## How crystals that contain palladium compare: Poisson's ratio, electronic permittivity and bulk modulus

We calculated the Poisson's ratio, electronic permittivity and bulk modulus of 18 crystals that contain palladium. The method was PBEsol, and the program was VASP. The results fill the table below.

| crystal | Poisson's ratio | electronic relative permittivity | bulk modulus (GPa) |
|---|---|---|---|
| K2PdO2 (Immm) | 0.38 | 4.3 | 57.25 |
| TiPdGe (half-Heusler) | 0.34 | 21.6 | 149.58 |
| Cs2PdC2 (P-3m1) | 0.32 | 5.5 | 33.00 |
| CsKPdF6 (F-43m) | 0.32 | 2.3 | 17.73 |
| HfPdSi (half-Heusler) | 0.32 | 17.5 | 160.17 |
| Cs2PdF6 (Fm-3m) | 0.32 | 2.4 | 17.28 |
| Li2PdH4 (I4/mmm) | 0.32 | 5.2 | 32.93 |
| Cs2Pd3S4 (Fmmm) | 0.32 | 6.5 | 23.26 |
| Cs2Pd2PtS4 (Fmmm) | 0.31 | 6.4 | 23.12 |
| Rb2PdC2 (P-3m1) | 0.31 | 5.4 | 35.12 |
| KNaPdH4 (I-4m2) | 0.31 | 3.2 | 18.66 |
| Sr2ZrPdO6 (Fm-3m) | 0.27 | 6.3 | 172.79 |
| K2PdF4 (P4/mmm) | 0.27 | 2.3 | 23.75 |
| CsRbPdCl6 (F-43m) | 0.26 | 3.6 | 12.69 |
| Cs2PdCl6 (Fm-3m) | 0.26 | 3.5 | 11.78 |
| K2PdCl4 (P4/mmm) | 0.25 | 2.8 | 14.11 |
| LiHfAlPd (F-43m) | 0.25 | 20.2 | 129.08 |
| Rb2PdBr4 (P4/mmm) | 0.25 | 3.1 | 10.89 |

Sort the crystals by bulk modulus, and the electronic permittivity mostly climbs along with it. Not every crystal fits. K2PdF4 has a higher bulk modulus than CsRbPdCl6, 23.75 GPa against 12.69 GPa. Yet its electronic permittivity is lower, 2.3 against 3.6. The same happens with K2PdO2 and Cs2Pd3S4. Of the two, K2PdO2 has the higher bulk modulus (57.25 GPa against 23.26 GPa). Its electronic permittivity, though, is lower: 4.3 against 6.5.